### Crystals that contain nickel compared by densities of states near the Fermi level

Calculated values only: densities of states near the Fermi level of 19 crystals that contain nickel, obtained with GPAW 26.7.0 at the PBEsol level. All calculations start from structures relaxed with PBE. Mean atomic masses come from the formulas, not from the calculations.

\begin{tabular}{lrrr}
\hline
crystal & structure & mean atomic mass (u) & DOS within 0.2 eV of the Fermi level (states/eV per atom) \\
\hline
Fe5Ni & P-6m2 & 56 & 1.371 \\
FeNiPt2 & P4/mmm & 126 & 0.850 \\
Fe2NiPt3 & P2/m & 126 & 0.969 \\
Fe2Co3Ni3 & Pmmm & 58 & 0.865 \\
Ni3IrSi2Ge2 & I4mm & 71 & 0.236 \\
NiCu5 & P-6m2 & 63 & 0.471 \\
FeNi & P4/nmm & 57 & 0.919 \\
Ni3Au3Sn2 & Pm & 126 & 0.556 \\
CoNi2Sn6 & I4/mmm & 99 & 0.429 \\
CoNiSiGe & Pmn2\_1 & 55 & 0.393 \\
NbNiSi & half-Heusler & 60 & 0.947 \\
CoNiRuSi6 & Imm2 & 43 & 0.375 \\
Ni3Cu3Sn2 & Pm & 76 & 0.521 \\
ZnNi & P4/mmm & 62 & 0.316 \\
Zn2Al3Ni5 & P4/mmm & 51 & 0.511 \\
SrNi2As2 & I4/mmm & 71 & 0.642 \\
SrZrNi4Si4 & P4mm & 53 & 0.600 \\
MgAlNi6C2 & P4/mmm & 43 & 0.553 \\
Fe3Ni2Pt & P4/mmm & 80 & 0.706 \\
\hline
\end{tabular}

At 1.371 states/eV per atom, the density of states near the Fermi level of Fe5Ni is the highest in the set, while Ni3IrSi2Ge2 sits at the bottom with 0.236 states/eV per atom. Plotted against each other, mean atomic mass and density of states near the Fermi level show no clear pattern for these crystals. Averaged over the 6 crystals that contain iron, the density of states near the Fermi level is 0.947 states/eV per atom, against 0.504 states/eV per atom for the rest.